## Sheets that contain rhodium and their band gap and mean nearest-neighbour distance

Calculations with VASP 6.6.1 at the PBE level furnish the band gap and mean nearest-neighbour distance of the 7 sheets that contain rhodium collected in the following table.

```
crystal     band gap (eV)  mean nearest-neighbour distance (Å)
TaRhTe4              0.00                                 2.71
TaRhTe3S             0.00                                 2.58
TaRhTe2S2            0.00                                 2.51
VRhGeSnSe6           0.32                                 2.49
Ta2Rh2TeS7           0.44                                 2.42
TaRhS4               0.47                                 2.39
VRhGeSnS6            0.43                                 2.35
```

Averaged over the 4 crystals that contain tellurium, the band gap is 0.11 eV, compared with 0.41 eV for the others. Taken as a whole, the table shows the band gap decreasing as the mean nearest-neighbour distance increases, albeit not in every case. The tendency does not hold for Ta2Rh2TeS7 and VRhGeSnS6. Although the mean nearest-neighbour distance of Ta2Rh2TeS7 is larger (2.42 Å as against 2.35 Å), its band gap of 0.44 eV is larger than the 0.43 eV of VRhGeSnS6.